# Computed density of states near the Fermi level, distance to the site's neighbours and substitution energy in point defects in crystals that contain ruthenium

For this exercise I calculated the density of states near the Fermi level, distance to the site's neighbours and substitution energy of 11 point defects in crystals that contain ruthenium with PBEsol, running Quantum ESPRESSO, and collected the results in the table below.

| crystal | crystal structure | defect | DOS within 0.4 eV of the Fermi level (states/eV per atom) | mean distance to neighbours (Å) | substitution energy (eV) |
|---|---|---|---|---|---|
| NbRu2Mo | P4/mmm | Zr-doped, cell of 32 atoms | 1.0 | 2.88 | -0.34 |
| Al3Ru2 | I4/mmm | Ge-doped, cell of 25 atoms | 0.3 | 2.77 | 0.33 |
| Al7CuRu8 | I4/mmm | In-doped, cell of 32 atoms | 0.8 | 2.65 | 1.93 |
| TiRuGe | P4/nmm | Si-doped, cell of 24 atoms | 0.6 | 2.64 | -0.28 |
| Al4CoNiRu2 | R-3m | Mo-doped, cell of 32 atoms | 0.4 | 2.56 | 2.33 |
| Hf3Ru3As2P | P-6 | Si-doped, cell of 27 atoms | 0.5 | 2.54 | -0.91 |
| LaRu2P2 | I4/mmm | Cu-doped, cell of 25 atoms | 0.6 | 2.37 | 1.54 |
| LaRu4P12 | Im-3 | Ir-doped, cell of 34 atoms | 0.2 | 2.37 | -0.85 |
| TiRu3O8 | Cmmm | Cl-doped, cell of 24 atoms | 0.6 | 2.23 | 2.35 |
| RuB2 | Pmmn | Co-doped, cell of 24 atoms | 0.3 | 2.11 | 0.78 |
| LaAl2Ru2B | P4/mmm | Co-doped, cell of 24 atoms | 0.4 | 2.02 | 0.54 |

The distance to the site's neighbours and substitution energy columns show no clear relation to each other. I find Mo-doped Al4CoNiRu2 and Si-doped Hf3Ru3As2P nearly matched in distance to the site's neighbours (2.56 Å, 2.54 Å), while their substitution energy values (2.33 eV, -0.91 eV) are clearly different. The highest substitution energy in the table belongs to Cl-doped TiRu3O8 (2.35 eV), the lowest to Si-doped Hf3Ru3As2P (-0.91 eV). Each defect is neutral, and its energy counts atoms as exchanged with the pure elements.